The table lists the lattice parameter c, Young's modulus, Poisson's ratio and mean nearest-neighbour distance of 15 crystals of space group Pmm2. The values were calculated with r2SCAN in VASP.

```
crystal,c (Å),Young's modulus (GPa),Poisson's ratio,mean nearest-neighbour distance (Å)
Hg4Te3S,6.3795,34.8,0.364,2.715
Cd4Te3S,6.3411,40.2,0.349,2.699
MgCdSeS,5.8663,47.7,0.357,2.512
In4BiSbP2,6.3054,62.9,0.294,2.670
In4Sb3P,6.3785,63.3,0.280,2.705
AlGaIn2Sb4,6.3658,68.5,0.273,2.719
In4As3P,6.0462,78.3,0.285,2.603
In2AsP,5.9947,81.6,0.283,2.585
Ga4Sb3P,5.9375,95.6,0.233,2.514
AlInAsP,5.7929,99.1,0.273,2.455
Al4SbAs2P,5.7291,107.9,0.255,2.445
YZrHf2,5.7610,127.0,0.244,3.184
BaCaHf2O6,4.1533,220.0,0.268,2.166
TiNbN2,5.0737,449.9,0.246,2.178
TiWN2,4.9488,622.5,0.202,2.149
```

The Young's modulus ranges from 34.8 GPa for Hg4Te3S to 622.5 GPa for TiWN2. Crystals with a higher Poisson's ratio mostly have a lower Young's modulus. BaCaHf2O6 and Ga4Sb3P are an exception. BaCaHf2O6 has the higher Poisson's ratio (0.268 against 0.233). Yet its Young's modulus is higher, at 220.0 GPa against 95.6 GPa.